Table of volume per atom and density of states near the Fermi level for crystals of space group P3m1 that contain nitrogen

This exercise uses calculated data for 7 crystals of space group P3m1 that contain nitrogen. The table gives volume per atom and density of states near the Fermi level, obtained with SOGGA in VASP.

```
crystal,volume per atom (Å³),DOS within 0.2 eV of the Fermi level (states/eV per atom)
Ga2SbAsN2,16.9,0.15
Ga2InAsN2,16.1,0.12
Zr2Ta2CN,14.6,0.61
AlGa2AsN2,14.0,0.18
Ta2Nb2CN,13.4,0.37
Ti2Ta2CN,12.9,0.67
Ta2V2CN,12.0,0.43
```

Look at the column for the volume per atom. Its largest entry, 16.9 Å³, is that of Ga2SbAsN2. Its smallest entry, 12.0 Å³, is that of Ta2V2CN. The density of states near the Fermi level and the volume per atom are roughly opposed here. A higher density of states near the Fermi level generally comes with a smaller volume per atom. An example against the trend is Zr2Ta2CN compared with Ta2Nb2CN. With 0.61 states/eV per atom against 0.37 states/eV per atom, Zr2Ta2CN has the higher density of states near the Fermi level. Its volume per atom, however, is larger: 14.6 Å³ against 13.4 Å³. Consider only the 4 crystals that contain tantalum. Their mean volume per atom comes to 13.2 Å³. The remaining crystals give a mean of 15.7 Å³.